### Surface energy, work function and density of states near the Fermi level for a set of films that contain cobalt

Each row holds one of 11 films that contain cobalt, together with its surface energy, work function and density of states near the Fermi level. The values come from LDA calculations run in CP2K.

```
crystal	crystal structure	film	surface energy (J/m²)	work function (eV)	DOS within 0.2 eV of the Fermi level (states/eV per atom)
ScCoTeSe(11-20)	P3m1	5.5 Å	1.0	4.151	0.969
CoSn(10-10)	P6/mmm	6.0 Å	1.8	4.531	1.045
Al3CoCu(11-20)	P3m1	8.1 Å	1.9	4.752	0.464
CaCo2P2(100)	I4/mmm	3.8 Å	1.8	4.155	0.892
MnCoSi(010)	Pnma	5.3 Å	2.9	4.661	0.741
CoSbS(100)	Pmn2_1	9.1 Å	1.4	4.949	0.723
CoB(001)	Pnma	7.8 Å	3.8	5.294	0.719
Fe3CoB2(110)	Fmm2	8.8 Å	3.3	4.467	0.726
CoSi2(110)	fluorite	9.4 Å	2.1	5.114	0.554
Al2CoNi(110)	P4/mmm	7.9 Å	2.2	4.926	0.591
Co3Ni2Si10(100)	C2/m	10.9 Å	2.3	5.071	0.374
```

Of all entries, CoB(001) has the largest work function (5.294 eV) and ScCoTeSe(11-20) the smallest (4.151 eV). Sorting by work function brings out a trend: the density of states near the Fermi level is mostly lower where the work function is larger, even if not in every case. One exception is CoB(001): its work function is larger than that of Al3CoCu(11-20) (5.294 eV against 4.752 eV), yet its density of states near the Fermi level is higher, at 0.719 states/eV per atom against 0.464 states/eV per atom.